# Densities of states near the Fermi level in crystals that contain iridium

For 8 crystals that contain iridium I computed the densities of states near the Fermi level using PBEsol as implemented in ABINIT 10.8.3. The values are collected below. I used structures relaxed with PBE as input for these calculations. Mean atomic masses follow from the formulas and are given here only for comparison.

| crystal | mean atomic mass (u) | DOS within 0.2 eV of the Fermi level (states/eV per atom) |
|---|---|---|
| IrSe2 (rutile) | 116.72 | 1.133 |
| CaIr2 (cubic Laves) | 141.51 | 1.008 |
| TaCoRhIr (Pmmm) | 133.75 | 0.639 |
| IrRu3 (Pmm2) | 123.86 | 0.852 |
| TaIr3 (Cu3Au type) | 189.40 | 0.368 |
| TaCoIrRu (Pmmm) | 133.29 | 0.858 |
| IrS2 (rutile) | 85.45 | 0.983 |
| IrO2 (rutile) | 74.74 | 0.507 |

I see no clear relation between the mean atomic mass and the density of states near the Fermi level in this table. The highest density of states near the Fermi level here belongs to IrSe2, at 1.133 states/eV per atom. At the other end is TaIr3, with 0.368 states/eV per atom. For the 3 entries that contain tantalum, the mean density of states near the Fermi level comes to 0.622 states/eV per atom, compared with 0.897 states/eV per atom for all others. The density of states near the Fermi level grows steadily along IrO2 0.507 states/eV per atom, IrS2 0.983 states/eV per atom, IrSe2 1.133 states/eV per atom.